# Crystals that contain bromine: density, mean nearest-neighbour distance and degree of spin polarisation near the Fermi level

The table below lists the density, mean nearest-neighbour distance and degree of spin polarisation near the Fermi level of 18 crystals that contain bromine, calculated with PBE+D3(BJ) in VASP.

```
crystal            density (g/cm³)  mean nearest-neighbour distance (Å)  degree of spin polarisation (%)
VBrClO (Imm2)                 3.88                               2.1326                            100.0
VBrO (Pmmn)                   4.59                               2.1341                            100.0
LiVBrN (P-6m2)                5.08                               2.1942                              3.9
ZnNiBrN (R3m)                 6.56                               2.2278                             17.1
Ni2PBr2Cl (Pmm2)              4.71                               2.3413                              0.5
VSBrCl (Imm2)                 3.67                               2.3512                             98.5
VSeBrCl (Imm2)                4.36                               2.4259                             88.9
VTeBrCl (Imm2)                4.92                               2.4921                             84.0
MgCuBr3Cl (Cm)                4.16                               2.4945                             57.9
ZrTiBr3Cl3 (P31m)             3.68                               2.5099                             80.3
NbVAs2Br2 (Cm)                6.06                               2.5274                             32.2
TiBr3 (P-1)                   4.49                               2.5420                             99.9
OsI2Br2 (Cmmm)                7.04                               2.5493                             11.7
RuSbBr6 (P-31m)               4.73                               2.5547                             76.7
TiBr3 (R-3)                   4.50                               2.5684                            100.0
MoBr3 (P6_3/mcm)              4.98                               2.5828                             27.9
InCuBr4 (P3m1)                5.32                               2.7417                             32.7
VSbAs2Br2 (P-6m2)             5.48                               2.7423                             24.8
```

The degree of spin polarisation near the Fermi level and the density mostly moved in opposite directions: where the degree of spin polarisation near the Fermi level was higher, the density was usually lower. VBrO and ZrTiBr3Cl3 went against the tendency. The degree of spin polarisation near the Fermi level was higher for VBrO (100.0 %) than for ZrTiBr3Cl3 (80.3 %), while the density of VBrO (4.59 g/cm³) was higher than that of ZrTiBr3Cl3 (3.68 g/cm³). Taking only the 3 crystals that contain titanium gave a mean degree of spin polarisation near the Fermi level of 93.4 %. The other crystals averaged 50.5 %.